Calculations with PBE, run in GPAW 26.7.0, supplied the density of states near the Fermi level and defect formation energy of the 8 point defects in crystals that contain silicon collected in the table below.

| crystal | crystal structure | defect | DOS within 0.4 eV of the Fermi level (states/eV per atom) | defect formation energy (eV) |
|---|---|---|---|---|
| TaPt4MoSi6 | Pm | Mo-on-Pt antisite (site 2 of 4), cell of 24 atoms | 0.4 | 2.05 |
| SiGe4SnPb2 | Amm2 | Si vacancy, cell of 31 atoms | 0.4 | 1.38 |
| W4Si7Ge | Amm2 | Si vacancy (site 3 of 5), cell of 23 atoms | 0.3 | 2.14 |
| W3Si5Ge | Cm | Si vacancy (site 3 of 5), cell of 26 atoms | 0.3 | 2.40 |
| Pt2Si3 | P6_3/mmc | Pt-on-Si antisite (4-fold site), cell of 30 atoms | 0.3 | 1.51 |
| W3Si4Ge2 | I4/mmm | Ge vacancy, cell of 35 atoms | 0.3 | 1.61 |
| NbWSi4 | C2/m | W-on-Si antisite (next to 2 Nb, 5 Si and 3 W), cell of 36 atoms | 0.3 | 2.65 |
| Si3C | P-4m2 | Si interstitial, cell of 33 atoms | 0.1 | 2.01 |

The defect formation energy spans a range from 1.38 eV for the Si vacancy in SiGe4SnPb2 up to 2.65 eV for the W-on-Si antisite in NbWSi4. Comparing the density of states near the Fermi level with the defect formation energy reveals no obvious pattern among these crystals. Averaged over the 4 crystals that contain tungsten, the defect formation energy comes to 2.20 eV. The remaining crystals average 1.74 eV. The defect energies assume neutral defects and atoms that are exchanged with the pure elements.